The maximum zone-centre phonon frequency without LO shift, Young's modulus and elastic constant C44 of crystals that contain indium compared

The table below lists the maximum zone-centre phonon frequency without LO shift, Young's modulus and elastic constant C44 of 10 crystals that contain indium, all calculated with r2SCAN in the unnamed plane-wave code.

| crystal | max. phonon at Γ, no LO shift (cm⁻¹) | Young's modulus (GPa) | C44 (GPa) |
|---|---|---|---|
| AlGa2In3As6 (P3m1) | 360.0 | 88.06 | 28.1 |
| ScAl2InN4 (P3m1) | 773.0 | 181.34 | 52.4 |
| AlGaIn2Se6 (P-6m2) | 356.4 | 63.53 | 33.8 |
| LiIn2TlC2 (P-6m2) | 1409.8 | 37.45 | 10.1 |
| ScAl2InN4 (P4/mmm) | 773.8 | 387.17 | 202.2 |
| InP (wurtzite) | 332.2 | 87.09 | 28.1 |
| NaIn2 (P6_3/mmc) | 158.8 | 41.76 | 10.2 |
| ScInN2 (P-3m1) | 571.6 | 171.40 | 106.9 |
| Ga2InCuO4 (P-6m2) | 729.6 | 191.66 | 40.4 |
| YSc2InAs4 (I4/mmm) | 231.4 | 120.04 | 40.6 |

The Young's modulus ranges from 37.45 GPa for LiIn2TlC2 up to 387.17 GPa for ScAl2InN4 (P4/mmm). Broadly speaking, the crystals with a higher Young's modulus are also those with a higher elastic constant C44, though the link is a tendency rather than a rule. A case that runs against it is Ga2InCuO4, whose Young's modulus of 191.66 GPa exceeds the 171.40 GPa of ScInN2, while its elastic constant C44 of 40.4 GPa is lower than the value for ScInN2, 106.9 GPa. For the 3 crystals that contain nitrogen, the Young's modulus averages 246.64 GPa, whereas the remaining crystals have a mean of 89.94 GPa.